This entry records the density, basal-plane phonon-limited resistivity at 300 K and formation energy of 9 crystals that contain indium. The values came from PBEsol calculations run in the unnamed code.

```
crystal           density (g/cm³)  basal-plane phonon-limited resistivity at 300 K (μΩ cm)  formation energy (eV/atom)
Sc2In (P6_3/mmc)              5.1                                                    109.8                     −0.4251
Zr2TiIn (P4/mmm)              6.9                                                     37.6                     −0.1769
InNi6Sn (P-6m2)               9.8                                                     21.5                     −0.1629
CaIn2 (P6_3/mmc)              5.7                                                     21.2                     −0.4955
InAuPd2Sn (P3m1)             11.3                                                     13.9                     −0.4171
InAuPd2 (P4/mmm)             13.4                                                     10.6                     −0.4557
InAgAuSn (P3m1)              10.1                                                      9.5                     −0.1356
In3Pd2 (P-3m1)                9.4                                                      8.1                     −0.5002
InAgAu2 (I-4m2)              14.4                                                      7.4                     −0.1449
```

The basal-plane phonon-limited resistivity at 300 K ranged from 7.4 μΩ cm for InAgAu2 up to 109.8 μΩ cm for Sc2In. Crystals with a higher basal-plane phonon-limited resistivity at 300 K mostly had a lower density.

One case ran the other way: InAuPd2Sn, with the higher basal-plane phonon-limited resistivity at 300 K (13.9 μΩ cm against 8.1 μΩ cm for In3Pd2), had a density of 11.3 g/cm³, higher than the 9.4 g/cm³ of In3Pd2. Mean basal-plane phonon-limited resistivity at 300 K: 10.3 μΩ cm for the 4 crystals that contain gold, 39.6 μΩ cm for the others.